**Change in volume per atom and distance to the site's neighbours in point defects in crystals that contain hafnium**

Unnamed-code calculations with PBEsol provided the change in volume per atom and distance to the site's neighbours of the 17 point defects in crystals that contain hafnium in the table.

```
crystal     crystal structure                      defect  change in volume (%)  mean distance to neighbours (Å)
YZrHf2                   Pmm2                       25% W                 -3.83                           3.1444
HfFe2             cubic Laves  Zr-doped, cell of 24 atoms                  0.18                           2.8943
Sr2HfRuO6                I4/m   K-doped, cell of 30 atoms                  0.05                           2.8645
HfGeSe                 P4/nmm  Br-doped, cell of 48 atoms                  0.25                           2.8622
HfTiSi2                Pmn2_1  As-doped, cell of 32 atoms                  0.34                           2.6468
ZrHfC2                   R-3m  Cl-doped, cell of 64 atoms                  1.22                           2.4884
HfC                 rock salt   S-doped, cell of 54 atoms                  1.39                           2.4465
Hf2CO                    R-3m                     14.3% S                  2.73                           2.4175
Hf3N4                   I-43d                    8.33% Pd                  0.52                           2.3744
Hf2Ti4C3N3                 Cm  Si-doped, cell of 24 atoms                  4.50                           2.3321
Hf3Ta3BC5                  Cm   N-doped, cell of 36 atoms                 -0.23                           2.2721
HfTa2C3                I4/mmm   B-doped, cell of 30 atoms                  0.58                           2.2682
Hf2WMoO10                  Cm  Zr-doped, cell of 28 atoms                  0.13                           2.1214
ZrHf3O8                  Pmm2  Sc-doped, cell of 24 atoms                 -0.13                           2.0859
SrHfO3                   Pnma                    12.5% Ta                 -0.55                           2.0198
Zr2HfGeO8                  Pm  Ga-doped, cell of 24 atoms                 -3.17                           1.9337
HfTiO4                 P2_1/m   N-doped, cell of 48 atoms                  0.27                           1.9133
```

The change in volume per atom does not vary in any consistent way with the distance to the site's neighbours among these crystals. Although their distance to the site's neighbours is almost equal, 2.3744 Å for Hf3N4 with 8.33% Pd and 2.3321 Å for Si-doped Hf2Ti4C3N3, the two differ clearly in change in volume per atom: 0.52 % against 4.50 %. Of the crystals listed, Si-doped Hf2Ti4C3N3 has the largest change in volume per atom (4.50 %) and YZrHf2 with 25% W the smallest (-3.83 %).